Here are 11 films that contain calcium. For each one the table gives the mean nearest-neighbour distance, ionisation energy and minimum direct gap. These are calculated values, from PBEsol runs in Quantum ESPRESSO 7.5.

```
crystal,crystal structure,film,mean nearest-neighbour distance (Å),ionisation energy (eV),minimum direct gap (eV)
Ca2BrF3(010),–,"7 Å, Br at the surface",2.318,7.501,5.191
CaCl2(001),Pnnm,6.2 Å,2.614,6.519,4.879
Ba2Ca3Cl10(001),–,"10 Å, Ba at the surface",2.732,5.382,4.212
K3Ca3C3S2O7F3(11-20),–,"8 Å, S at the surface",1.804,5.544,3.462
CaMgO2(10-10),R-3m,5.5 Å,2.024,4.514,2.306
Ca3SeS2(11-20),P-6m2,6.0 Å,2.692,4.383,1.933
CaPbS2(11-20),R-3m,8.1 Å,2.716,4.473,1.892
CaTe(110),rock salt,8.9 Å,3.046,4.430,1.704
CaLiP(10-10),P-62m,12.0 Å,2.675,2.897,0.983
Ca2IN(11-20),R-3m,5.6 Å,2.521,3.207,0.739
SrCaPdO3(001),–,"13 Å, Ca at the surface",2.142,3.662,0.459
```

Crystals with a larger minimum direct gap tend to have a higher ionisation energy as well. The rule is not strict. CaLiP(10-10) is an exception. Its minimum direct gap is larger than that of SrCaPdO3(001) (0.983 eV against 0.459 eV). Yet its ionisation energy is lower: 2.897 eV against 3.662 eV. The ionisation energy ranges from 2.897 eV for CaLiP(10-10) to 7.501 eV for Ca2BrF3(010).